For this report, 7 crystals of space group R32 were studied. Their maximum atomic spin moments, as calculated with HSE06 in VASP 6.6.1, are shown in the table. Before these calculations, the crystal structures were relaxed with PBEsol, which is another method. The mean atomic mass in the table is not a result of the calculations. It follows directly from the formula of each crystal.

| crystal | max. spin moment of an atom (μB) | mean atomic mass (u) |
|---|---|---|
| VAlO3 | 1.880 | 25.2 |
| PrSc3B4O12 | 1.898 | 25.6 |
| LaDyAl2O6 | 4.917 | 45.1 |
| LaV2BiO6 | 1.821 | 54.6 |
| LaFe2BiO6 | 4.245 | 55.6 |
| LaRu2BiO6 | 0.793 | 64.6 |
| NdLu2YO6 | 2.826 | 67.9 |

Among these crystals, the maximum atomic spin moment is largest for LaDyAl2O6 (4.917 μB) and smallest for LaRu2BiO6 (0.793 μB). Knowing the mean atomic mass of a crystal here does not say much about its maximum atomic spin moment. With 54.6 u and 55.6 u, LaV2BiO6 and LaFe2BiO6 are very close in mean atomic mass. Their maximum atomic spin moment, however, is 1.821 μB for LaV2BiO6 and 4.245 μB for LaFe2BiO6.